Crystals that contain copper: elastic constant C13 and maximum zone-centre phonon frequency without LO shift

Elastic constant C13 and maximum zone-centre phonon frequency without LO shift were calculated for 12 crystals that contain copper with PET-OMAD-S in UPET and are collected below.

```
crystal     structure  C13 (GPa)  max. phonon at Γ, no LO shift (cm⁻¹)
CuAuSn2         P-3m1         63                                   208
Hf2Cu          I4/mmm         99                                   155
KCu4S3         P4/mmm         39                                   288
Lu3CuTe2S3      P-62m         28                                   376
Cu2Sb          P4/nmm         81                                   192
Al4Cu11Ag       P-4m2        118                                   281
AlCuTe2         I-42d         48                                   311
Na2LiCuSe2      P-6m2         17                                   460
Cu2AgPt        P4/mmm        154                                   231
GaCuRu           I4mm        168                                   231
SrCuGe3          I4mm         48                                   214
GaCuS2           P3m1         45                                   381
```

In most rows a higher maximum zone-centre phonon frequency without LO shift goes with a lower elastic constant C13. Counterexample: maximum zone-centre phonon frequency without LO shift of GaCuRu is higher than that of Cu2Sb (231 cm⁻¹, 192 cm⁻¹), yet the elastic constant C13 of GaCuRu is higher (168 GPa, 81 GPa). Al4Cu11Ag and CuAuSn2 also go against the trend: Al4Cu11Ag has the higher maximum zone-centre phonon frequency without LO shift (281 cm⁻¹ vs. 208 cm⁻¹), but its elastic constant C13 is higher (118 GPa vs. 63 GPa).